Band gap and mean nearest-neighbour distance were calculated for 7 sheets that contain cobalt with r2SCAN in VASP and are collected below.

| crystal | band gap (eV) | mean nearest-neighbour distance (Å) |
|---|---|---|
| FeCoPI | 0.0 | 2.234 |
| CoBrCl | 1.4 | 2.486 |
| CoBr2 | 1.5 | 2.587 |
| ZnCo3Br8 | 1.5 | 2.592 |
| CoCl2 | 1.5 | 2.434 |
| ZnCoBr4 | 1.6 | 2.597 |
| Zn3CoBr8 | 1.7 | 2.606 |

In most rows a larger band gap goes with a larger mean nearest-neighbour distance. Counterexample: band gap of CoCl2 is larger than that of CoBrCl (1.5 eV, 1.4 eV), yet the mean nearest-neighbour distance of CoCl2 is smaller (2.434 Å, 2.486 Å). Of all entries, Zn3CoBr8 has the largest mean nearest-neighbour distance and FeCoPI the smallest (2.606 Å and 2.234 Å).